**Computed effective hole mass and minimum direct gap across crystals that contain phosphorus**

We calculate effective hole mass and minimum direct gap for 6 crystals that contain phosphorus with RPBE, using VASP, and list them below. These calculations use structures relaxed earlier with PBEsol. Mean atomic masses come from the chemical formulas, not from the calculations. Not every crystal here is known to be makeable. Calculations of this kind cannot settle that, and some of the structures exist only on paper.

| crystal | structure | hole mass (mₑ) | minimum direct gap (eV) | mean atomic mass (u) |
|---|---|---|---|---|
| BaSrP4O12 | P2/m | 2.872 | 5.577 | 30.0 |
| Al2AsP | R3m | 0.294 | 2.318 | 40.0 |
| Ga2BP3 | Imm2 | 0.250 | 1.183 | 40.5 |
| Al3As2P | Cmc2_1 | 0.361 | 2.071 | 43.6 |
| Al6Sb3AsP2 | Pmm2 | 0.254 | 0.935 | 55.3 |
| Ba10P5Br4Cl | R-3m | 1.840 | 1.267 | 94.2 |

Across the table, effective hole masses and minimum direct gaps mostly rise together. Not every pair follows the rule. The effective hole mass of Ba10P5Br4Cl is larger than that of Al2AsP, 1.840 mₑ against 0.294 mₑ, yet its minimum direct gap, 1.267 eV, is smaller than that of Al2AsP, 2.318 eV. The mean effective hole mass is 0.303 mₑ for the 3 crystals that contain aluminium and 1.654 mₑ for all others.